This table holds effective hole mass, volume per atom, density and effective electron mass of 9 crystals that contain gallium, all worked out by calculation in the unnamed code with HISS+SOC.

```
crystal          structure  hole mass (mₑ)  volume per atom (Å³)  density (g/cm³)  electron mass (mₑ)
Li2Ga2SeS3              C2             0.6                20.496             3.33                0.33
Al3Ga2InP6            P3m1             0.4                20.991             3.43                0.31
LiGaSeS         I2_12_12_1             0.5                21.291             3.66                0.30
Ga5As4P               Imm2             0.2                21.911             5.15                0.09
Li2Ga2Se3S              C2             0.5                22.162             3.96                0.28
LiGaSe2              I-42d             0.4                23.045             4.23                0.26
Al5Ga2InSb4As4          P1             0.2                26.877             4.54                0.28
Al5GaIn2Sb4As4          P1             0.2                27.566             4.60                0.30
Al3Ga2InSb6           P3m1             0.2                29.641             4.98                0.09
```

Broadly, as the density rises here, the effective electron mass falls. Al5GaIn2Sb4As4 goes against this. Its density is higher than that of Li2Ga2Se3S (4.60 g/cm³ against 3.96 g/cm³), yet its effective electron mass is larger (0.30 mₑ against 0.28 mₑ). Taking the 3 crystals that contain sulfur, the effective electron mass averages 0.30 mₑ, against 0.22 mₑ for the remainder.